## Crystals of three elements: volume per atom and density

The table lists the volume per atom and density of 15 crystals of three elements. All values were calculated with PBEsol in GPAW 26.7.0.

| crystal | structure | volume per atom (Å³) | density (g/cm³) |
|---|---|---|---|
| TiTa2Co9 | R3m | 11.450 | 11.363 |
| GaIn4Te5 | C2/m | 28.058 | 6.907 |
| In4Cu3Au | P2/m | 19.187 | 9.162 |
| NiSnS2 | P-3m1 | 17.193 | 5.832 |
| RbPbBr3 | cubic perovskite | 40.056 | 4.414 |
| Ti3Si3C5 | Cm | 10.174 | 4.272 |
| TaAlAs | C2 | 15.975 | 9.801 |
| Mg3Te2Se | P-6m2 | 24.264 | 4.643 |
| LaCo2Ge2 | I4/mmm | 16.607 | 8.040 |
| Pt8SiGe3 | P-6m2 | 15.232 | 16.412 |
| TaIrSi | Pnma | 14.586 | 15.226 |
| LaLuO3 | P3m1 | 14.308 | 8.399 |
| NiSi3P4 | I-42m | 17.314 | 3.199 |
| Ga5SbAs4 | Imm2 | 24.066 | 5.313 |
| Ti3Al3C5 | P6_3/mmc | 10.552 | 4.072 |

Among these crystals, the volume per atom of RbPbBr3 is largest, at 40.056 Å³. The volume per atom of Ti3Si3C5 is smallest, at 10.174 Å³. The density does not follow the volume per atom in any clear way in these data. Density is the mean atomic mass divided by the volume per atom. With mass in u and volume in Å³, multiply by 1.6605 to get g/cm³.